**Calculation of outward shift of the neighbours and maximum shift of a host atom for strontium vacancies**

The outward shift of the neighbours and maximum shift of a host atom of 9 strontium vacancies were obtained from PET-MAD-S 1.6 calculations performed with UPET 0.3.1 and are collected in the table.

```
crystal    crystal structure                                       defect  mean outward shift of neighbours (Å)  max. shift of a host atom (Å)
SrI2                fluorite                 Sr vacancy, cell of 23 atoms                                  0.10                          0.100
SrGa2H2                P-3m1                 Sr vacancy, cell of 29 atoms                                  0.02                          0.067
SrSnP                 P4/nmm                 Sr vacancy, cell of 23 atoms                                  0.02                          0.085
SrGa2Te4                Cccm                 Sr vacancy, cell of 27 atoms                                 -0.01                          0.067
SrCu2Sb2              P4/nmm                 Sr vacancy, cell of 29 atoms                                 -0.03                          0.130
SrAu5                 P6/mmm                 Sr vacancy, cell of 53 atoms                                 -0.03                          0.171
SrAg2                   Imma                 Sr vacancy, cell of 23 atoms                                 -0.03                          0.125
Sr3Mg2Zr3              P-4m2  Sr vacancy (14-fold site), cell of 31 atoms                                 -0.04                          0.506
SrCd2Sb2               P-3m1                 Sr vacancy, cell of 44 atoms                                 -0.07                          0.117
```

Crystals with a larger outward shift of the neighbours tend to have a smaller maximum shift of a host atom. A departure from this tendency is seen for the Sr vacancy in SrAu5 and the Sr vacancy in SrCd2Sb2. Although the outward shift of the neighbours of the Sr vacancy in SrAu5 (-0.03 Å) is larger than that of the Sr vacancy in SrCd2Sb2 (-0.07 Å), its maximum shift of a host atom is larger, at 0.171 Å against 0.117 Å. For the Sr vacancy in SrI2 relative to the Sr vacancy in SrGa2Te4, too, the tendency is not observed. With 0.10 Å against -0.01 Å, the outward shift of the neighbours of the Sr vacancy in SrI2 is larger, whereas its maximum shift of a host atom of 0.100 Å is larger than the value of 0.067 Å found for the Sr vacancy in SrGa2Te4. The outward shift of the neighbours ranges from -0.07 Å for the Sr vacancy in SrCd2Sb2 to 0.10 Å for the Sr vacancy in SrI2.